# Computed longitudinal speed of sound, refractive index and Debye temperature of crystals that contain oxygen

We compute the longitudinal speed of sound, refractive index and Debye temperature of 15 crystals that contain oxygen with PBE, using VASP, and collect the results in the table.

| crystal | longitudinal speed of sound (km/s) | long-wavelength refractive index | elastic Debye temperature (K) |
|---|---|---|---|
| GeO2 (P3_121) | 4.2 | 1.77 | 344 |
| HfO2 (Pca2_1) | 5.8 | 2.23 | 481 |
| HfGeO4 (P2/c) | 5.9 | 2.05 | 398 |
| MgZnIn4O8 (F-43m) | 5.9 | 2.10 | 436 |
| Zr2SnPbO6 (P4/mmm) | 6.1 | 2.69 | 447 |
| BaSr2TiSn2O9 (P-3m1) | 6.7 | 2.21 | 534 |
| Li2TaNbO6 (R-3) | 6.8 | 2.42 | 609 |
| BaSrZr2O6 (Fm-3m) | 7.0 | 2.18 | 542 |
| Li2TaNbO6 (P4/m) | 7.1 | 2.42 | 618 |
| LuNbSi2O8 (I-4m2) | 7.6 | 2.13 | 611 |
| Zr3GeO8 (C2/m) | 7.7 | 2.25 | 608 |
| KNaNbSbO6 (F-43m) | 8.0 | 2.18 | 671 |
| YNbSi2O8 (I-4m2) | 8.3 | 2.12 | 663 |
| MgSiO3 (C2/m) | 8.4 | 1.71 | 751 |
| SiO2 (P6_222) | 8.6 | 1.53 | 494 |

The refractive index reaches its maximum for Zr2SnPbO6 (2.69) and its minimum for SiO2 (1.53). We find no clear link between the refractive index and the longitudinal speed of sound in this set. Splitting the table, we find a mean refractive index of 1.87 for the 4 crystals that contain silicon and of 2.23 for all others. The refractive index barely separates HfO2 (2.23) from Zr3GeO8 (2.25), yet their longitudinal speed of sound differs clearly, at 5.8 km/s and 7.7 km/s.